Below are the maximum zone-centre phonon frequency without LO shift, minimum optical phonon frequency and mean nearest-neighbour distance of 14 crystals of space group Pnnm. These were computed, not measured. We used r2SCAN as run in VASP 6.6.1.

| crystal | max. phonon at Γ, no LO shift (cm⁻¹) | min. optical phonon at Γ (cm⁻¹) | mean nearest-neighbour distance (Å) |
|---|---|---|---|
| SrCl2 | 230.72 | 45.5 | 2.90 |
| OsSb2 | 233.58 | 98.8 | 2.64 |
| NiSb2 | 238.84 | 87.4 | 2.54 |
| RuSb2 | 243.83 | 93.5 | 2.64 |
| CaCl2 | 250.91 | 47.4 | 2.75 |
| FeTe2 | 269.58 | 116.4 | 2.55 |
| NiAs2 | 292.44 | 125.3 | 2.35 |
| RuAs2 | 302.93 | 134.0 | 2.46 |
| MgCl2 | 320.15 | 59.4 | 2.48 |
| OsAs2 | 323.75 | 137.1 | 2.46 |
| FeS2 | 456.91 | 211.7 | 2.21 |
| RuP2 | 506.11 | 197.9 | 2.27 |
| OsP2 | 538.65 | 157.9 | 2.28 |
| PtO2 | 709.42 | 175.9 | 2.01 |

Maximum zone-centre phonon frequency without LO shift and mean nearest-neighbour distance tended to move in opposite directions. A higher maximum zone-centre phonon frequency without LO shift usually came with a smaller mean nearest-neighbour distance. CaCl2 went against this. Its maximum zone-centre phonon frequency without LO shift was higher than that of NiSb2 (250.91 cm⁻¹ against 238.84 cm⁻¹). Yet its mean nearest-neighbour distance was larger: 2.75 Å against 2.54 Å. MgCl2 and NiAs2 also broke the trend. The maximum zone-centre phonon frequency without LO shift of MgCl2 was 320.15 cm⁻¹, and that of NiAs2 was 292.44 cm⁻¹. So MgCl2 had the higher maximum zone-centre phonon frequency without LO shift. Even so, its mean nearest-neighbour distance of 2.48 Å was larger than the 2.35 Å of NiAs2. The largest mean nearest-neighbour distance belonged to SrCl2. It came to 2.90 Å. The smallest belonged to PtO2, at 2.01 Å.